Formation energy, density and lattice parameter a of crystals of space group P3m1 that contain carbon

We start from a table of 12 crystals of space group P3m1 that contain carbon. The columns give the formation energy, density and lattice parameter a, which were obtained from PET-OMat-S calculations run in UPET 0.3.1.

```
crystal     formation energy (eV/atom)  density (g/cm³)  a (Å)
HfTaNbC3                        -0.756             11.6  3.212
Zr3Ta3C4                        -0.572              9.8  3.238
Ti3Nb5C4                        -0.490              6.6  3.093
Si3GeC4                         -0.092              3.9  3.132
Si2GeC3                         -0.041              4.1  3.147
Si5SnC6                          0.008              4.0  3.176
ZrSi5SnC5                        0.118              4.3  3.177
Ta2Si6Ge7C                       0.433              5.3  3.725
NbGaGeC                          0.506              6.2  3.217
Si2PbC3                          0.540              6.4  3.302
SiGePbC                          0.600              6.5  3.853
TiSnPb3C3                        1.105              8.4  3.624
```

The highest formation energy in the table belongs to TiSnPb3C3 (1.105 eV/atom). The lowest belongs to HfTaNbC3 (-0.756 eV/atom). In most rows, the formation energy is higher when the lattice parameter a is larger. This is a tendency rather than a strict rule.

An exception appears with Zr3Ta3C4 and Si5SnC6. Although Zr3Ta3C4 has the larger lattice parameter a (3.238 Å against 3.176 Å), its formation energy of -0.572 eV/atom is lower than the 0.008 eV/atom of Si5SnC6. HfTaNbC3 and Si3GeC4 also go against the tendency. The lattice parameter a of HfTaNbC3 is larger (3.212 Å versus 3.132 Å), and still the formation energy of HfTaNbC3, at -0.756 eV/atom, is lower than that of Si3GeC4, at -0.092 eV/atom. The lattice parameter a alone does not settle the formation energy. For Zr3Ta3C4 and NbGaGeC, the lattice parameter a is 3.238 Å and 3.217 Å, nearly equal, but the formation energy is -0.572 eV/atom and 0.506 eV/atom.